**Crystals that contain potassium: minimum direct gaps**

For 12 crystals that contain potassium, I calculated the minimum direct gaps with PBE0, using VASP 6.6.1. The values are collected below. Structural relaxation was carried out separately, with PBEsol, prior to these calculations. The mean atomic mass is not a result of the calculations. It follows directly from the formula.

```json
[
  {"crystal": "KZnSb", "structure": "P-6m2", "mean atomic mass (u)": 75, "minimum direct gap (eV)": 2.15},
  {"crystal": "K3AuO", "structure": "Pm-3m", "mean atomic mass (u)": 66, "minimum direct gap (eV)": 2.27},
  {"crystal": "CsKPb2I6", "structure": "P4/mmm", "mean atomic mass (u)": 135, "minimum direct gap (eV)": 2.58},
  {"crystal": "RbK3Na4Te4", "structure": "P-43m", "mean atomic mass (u)": 67, "minimum direct gap (eV)": 3.54},
  {"crystal": "RbK3Na4Se4", "structure": "P-43m", "mean atomic mass (u)": 51, "minimum direct gap (eV)": 3.67},
  {"crystal": "K2Te", "structure": "antifluorite", "mean atomic mass (u)": 69, "minimum direct gap (eV)": 3.76},
  {"crystal": "CsKS", "structure": "P4/nmm", "mean atomic mass (u)": 68, "minimum direct gap (eV)": 4.16},
  {"crystal": "K2TiCl6", "structure": "Fm-3m", "mean atomic mass (u)": 38, "minimum direct gap (eV)": 4.17},
  {"crystal": "KLaTi2O6", "structure": "Pmm2", "mean atomic mass (u)": 37, "minimum direct gap (eV)": 4.30},
  {"crystal": "K4TeO5", "structure": "P-1", "mean atomic mass (u)": 36, "minimum direct gap (eV)": 4.34},
  {"crystal": "K2O", "structure": "antifluorite", "mean atomic mass (u)": 31, "minimum direct gap (eV)": 4.42},
  {"crystal": "K2BaS2", "structure": "P-3m1", "mean atomic mass (u)": 56, "minimum direct gap (eV)": 4.60}
]
```

Of the crystals listed, K2BaS2 has the largest minimum direct gap, at 4.60 eV, while KZnSb has the smallest, at 2.15 eV. There is a general tendency for the mean atomic mass to be lower in crystals whose minimum direct gap is larger, with some departures. Compare K2Te with K3AuO. The minimum direct gap is 3.76 eV for K2Te and 2.27 eV for K3AuO, so it is larger for K2Te, yet the mean atomic mass of K2Te, 69 u, is higher than the 66 u of K3AuO.